### Calculated density of states near the Fermi level and work function of films with (11-20) faces

This table gathers calculated values of density of states near the Fermi level and work function for 9 films with (11-20) faces. The calculations used RPBE and were run in SIESTA. All structures had been relaxed with PBE before these calculations.

| crystal | crystal structure | film | DOS within 0.2 eV of the Fermi level (states/eV per atom) | work function (eV) |
|---|---|---|---|---|
| TiNb3N4(11-20) | P-6m2 | 4.4 Å | 0.750 | 3.3 |
| InPb(11-20) | R-3m | 3.5 Å | 0.652 | 3.5 |
| CoAg(11-20) | WC type | 4.1 Å | 0.990 | 3.9 |
| Co2Pd(11-20) | CdI2 type | 6.6 Å | 1.051 | 4.0 |
| CoPdO2(11-20) | R-3m | 8.6 Å | 0.542 | 4.3 |
| TiNiSi4(11-20) | R-3m | 5.5 Å | 0.585 | 4.4 |
| MoP(11-20) | WC type | 4.9 Å | 0.403 | 4.5 |
| Ni2SeS(11-20) | P-6m2 | 3.6 Å | 1.032 | 4.6 |
| Pt(11-20) | hcp | 8.3 Å | 2.155 | 4.9 |

Among these crystals, Pt(11-20) has the largest work function (4.9 eV) and TiNb3N4(11-20) the smallest (3.3 eV). The density of states near the Fermi level does not follow the work function in any obvious way here.